## Table of surface energy and work function for films with (11-20) faces that contain silver

The table lists the surface energy and work function of 12 films with (11-20) faces that contain silver, calculated with PBEsol in Quantum ESPRESSO.

| crystal | crystal structure | film | surface energy (J/m²) | work function (eV) |
|---|---|---|---|---|
| AgRu(11-20) | WC type | 4.0 Å | 1.9 | 4.487 |
| CuAg(11-20) | P3m1 | 5.5 Å | 1.3 | 4.367 |
| Ag3Au(11-20) | R-3m | 5.8 Å | 1.2 | 4.508 |
| AlCu2Ag2(11-20) | R3m | 7.0 Å | 1.2 | 4.376 |
| CoAg(11-20) | WC type | 8.0 Å | 1.2 | 4.286 |
| AgAu(11-20) | WC type | 8.6 Å | 1.2 | 4.681 |
| In2NiAgPd(11-20) | P3m1 | 8.7 Å | 1.1 | 4.434 |
| AlAg(11-20) | WC type | 5.8 Å | 1.0 | 4.103 |
| CdAg(11-20) | WC type | 10.5 Å | 0.9 | 4.260 |
| CuAgAuSn(11-20) | P3m1 | 8.4 Å | 0.9 | 4.535 |
| InAg2Au(11-20) | P3m1 | 7.5 Å | 0.8 | 4.336 |
| InAg(11-20) | WC type | 4.8 Å | 0.7 | 4.382 |

No clear connection between the work function and the surface energy can be read from this table. If we take only the 4 crystals that contain gold, the mean work function is 4.515 eV. The crystals outside this group give a mean of 4.337 eV.